**Mean nearest-neighbour distance, effective electron mass and minimum direct gap of crystals of space group Amm2**

For 10 crystals of space group Amm2, mean nearest-neighbour distance, effective electron mass and minimum direct gap were calculated with AM05 using SIESTA. The results are tabulated below.

```
crystal,mean nearest-neighbour distance (Å),electron mass (mₑ),minimum direct gap (eV)
KLaHf2O6,2.190,0.584,3.63
Sr2NbBiO6,2.039,2.071,3.33
Ca2NbBiO6,2.014,0.946,3.16
CaTiO3,1.977,0.668,2.77
BaTiO3,2.067,0.711,2.56
SrTiO3,2.078,0.572,2.27
PbTiO3,2.009,0.783,2.25
NbSn2BiO6,2.055,0.566,2.21
Al4AsP3,2.390,0.304,1.39
TaPb2SbO6,2.066,0.519,0.87
```

Where the minimum direct gap is larger, the effective electron mass is mostly larger as well. An exception: the minimum direct gap of KLaHf2O6 is larger than that of PbTiO3 (3.63 eV against 2.25 eV), whereas its effective electron mass is smaller (0.584 mₑ against 0.783 mₑ). KLaHf2O6 has the largest minimum direct gap in the table, 3.63 eV. The smallest minimum direct gap, 0.87 eV, belongs to TaPb2SbO6.